Calculations with PBE in CP2K give the formation energy, minimum direct gap and effective electron mass of the 18 crystals that contain sulfur collected in the table.

| crystal | structure | formation energy (eV/atom) | minimum direct gap (eV) | electron mass (mₑ) |
|---|---|---|---|---|
| Cd8Te3Se2S3 | Pm | -0.55 | 0.3 | 0.054 |
| TiSnS4 | I-4m2 | -0.61 | 0.4 | 0.598 |
| Zn2Cd2HgS5 | R3m | -0.61 | 0.6 | 0.094 |
| Cu6TeSCl2 | C2 | -0.11 | 0.6 | 0.202 |
| Zn3Cd2HgS6 | P3m1 | -0.65 | 0.7 | 0.109 |
| Pb6TeSe4S | P-6m2 | -0.45 | 0.8 | 0.236 |
| CuSbS2 | C2/c | -0.21 | 0.9 | 0.436 |
| Pb2SeS | P3m1 | -0.47 | 1.2 | 0.283 |
| KNbS3 | R3m | -1.02 | 1.3 | 0.432 |
| GaIn2BiS6 | R3 | -0.46 | 1.4 | 0.834 |
| Y2Te2S | P-6m2 | -1.50 | 1.5 | 0.819 |
| ScPS4 | I-4 | -0.81 | 1.6 | 1.433 |
| YPS4 | I-4 | -0.91 | 1.9 | 2.666 |
| Li6Hf2S7 | C2/c | -1.50 | 1.9 | 0.825 |
| KLaTeS | R3m | -1.70 | 2.1 | 0.575 |
| NaAgS | I4/mmm | -0.62 | 2.4 | 0.432 |
| Li8S3O | Pm-3m | -1.39 | 3.1 | 0.476 |
| Si3SO8 | C2 | -2.10 | 4.4 | 1.601 |

No crystal in the table exceeds YPS4 in effective electron mass, which reaches 2.666 mₑ there, and none falls below Cd8Te3Se2S3, at 0.054 mₑ. There is a tendency for effective electron mass and minimum direct gap to go together: a larger effective electron mass generally comes with a larger minimum direct gap. Not every pair fits, however. For TiSnS4 and Pb2SeS the effective electron mass is 0.598 mₑ and 0.283 mₑ, and the minimum direct gap is 0.4 eV and 1.2 eV, so the larger effective electron mass here goes with the smaller minimum direct gap. The mean effective electron mass is 0.086 mₑ for the 3 crystals that contain cadmium and 0.790 mₑ for the rest of the table.

Calculations of this kind do not show whether all of these crystals can actually be made, and some of them exist only on paper.